The table below lists the change in volume per atom, distance to the site's neighbours and density of states near the Fermi level of 19 tungsten-doped crystals. I calculate all values with r2SCAN in the unnamed code.

| crystal | crystal structure | defect | change in volume (%) | mean distance to neighbours (Å) | DOS within 0.4 eV of the Fermi level (states/eV per atom) |
|---|---|---|---|---|---|
| ZrCo2Si2 | I4/mmm | W-doped, cell of 25 atoms | -1.96 | 2.926 | 0.502 |
| Au5Sn | R32 | W-doped, cell of 24 atoms | 0.35 | 2.917 | 0.350 |
| ScAl | CsCl type | W-doped, cell of 32 atoms | -1.25 | 2.840 | 0.619 |
| TaAl3 | I4/mmm | W-doped, cell of 36 atoms | -0.63 | 2.801 | 0.175 |
| TaNbAl6 | Cmmm | W-doped, −0.75% biaxial strain in the (010) plane, cell of 32 atoms | -0.56 | 2.789 | 0.147 |
| Ta2NbGe6 | C222 | W-doped, cell of 36 atoms | -0.50 | 2.773 | 0.314 |
| Ti3TaSi4 | Pmmm | W-doped, cell of 32 atoms | -0.53 | 2.750 | 0.548 |
| TiTaSi4 | Amm2 | W-doped, cell of 30 atoms | 0.27 | 2.656 | 0.385 |
| TiCo2NiSi5 | Imm2 | W-doped, cell of 36 atoms | -0.07 | 2.581 | 0.324 |
| FeNi3 | Cu3Au type | W-doped, cell of 32 atoms | 1.55 | 2.538 | 0.657 |
| Zr3HfCN3 | Pmmm | W-doped, cell of 32 atoms | -0.99 | 2.306 | 0.267 |
| Ta2NbC3 | P-3m1 | W-doped, cell of 24 atoms | -0.73 | 2.222 | 0.307 |
| Ta2Nb3C5 | R-3m | W-doped, cell of 40 atoms | -0.36 | 2.219 | 0.337 |
| Zr5Al2C3 | R-3m | W-doped, cell of 30 atoms | -2.37 | 2.140 | 0.310 |
| Hf8C5 | R-3m | W-doped, cell of 26 atoms | -1.65 | 2.137 | 0.329 |
| Ti4O5 | I4/m | W-doped, cell of 36 atoms | 0.56 | 2.124 | 0.428 |
| GaMo2C | P6_3/mmc | W-doped, cell of 32 atoms | 0.01 | 2.100 | 0.551 |
| Ti7TaC4 | R3m | W-doped, cell of 48 atoms | -0.73 | 2.089 | 0.560 |
| TaNb3C3 | R3m | W-doped, cell of 28 atoms | -0.66 | 2.087 | 0.338 |

In this table, the distance to the site's neighbours does not follow the density of states near the Fermi level in any clear way. The density of states near the Fermi level hardly separates W-doped Ta2NbGe6 (0.314 states/eV per atom) from W-doped Zr5Al2C3 (0.310 states/eV per atom), while the distance to the site's neighbours does: 2.773 Å for W-doped Ta2NbGe6, 2.140 Å for W-doped Zr5Al2C3.